**Films that contain indium: density of states near the Fermi level, work function and maximum atomic spin moment**

Table below has 8 films that contain indium. Columns: density of states near the Fermi level, work function and maximum atomic spin moment. All values calculated with PBEsol in GPAW.

| crystal | crystal structure | film | DOS within 0.2 eV of the Fermi level (states/eV per atom) | work function (eV) | max. spin moment of an atom (μB) |
|---|---|---|---|---|---|
| MnInNi2(110) | Heusler | 6.3 Å | 0.7 | 4.68 | 3.62 |
| InFeCo2(110) | Heusler | 6.2 Å | 1.0 | 4.65 | 2.77 |
| Ti6InPb(0001) | – | 10 Å, In at the surface | 1.3 | 4.39 | 0.42 |
| Hf2Ti9In(0001) | – | 7 Å, Hf at the surface | 1.7 | 4.33 | 0.38 |
| Ti9Ga2In(0001) | – | 7 Å, Ga at the surface | 1.5 | 4.31 | 0.58 |
| InFe4Sn3(10-11) | – | 8 Å, In at the surface | 1.0 | 4.31 | 2.31 |
| InCoAuBi(010) | Pmn2_1 | 14.2 Å | 0.8 | 4.20 | 0.79 |
| Sc2InFeNi(100) | – | 7 Å, Fe at the surface | 1.2 | 3.48 | 2.13 |

Trend: higher density of states near the Fermi level, smaller maximum atomic spin moment. It holds for most rows, not all. InFeCo2(110) is an exception with respect to InCoAuBi(010). Its density of states near the Fermi level is higher (1.0 states/eV per atom against 0.8 states/eV per atom), but its maximum atomic spin moment is larger (2.77 μB against 0.79 μB). Maximum atomic spin moment runs from 0.38 μB for Hf2Ti9In(0001) up to 3.62 μB for MnInNi2(110). Average maximum atomic spin moment: 0.46 μB over the 3 crystals that contain titanium, 2.32 μB over all others.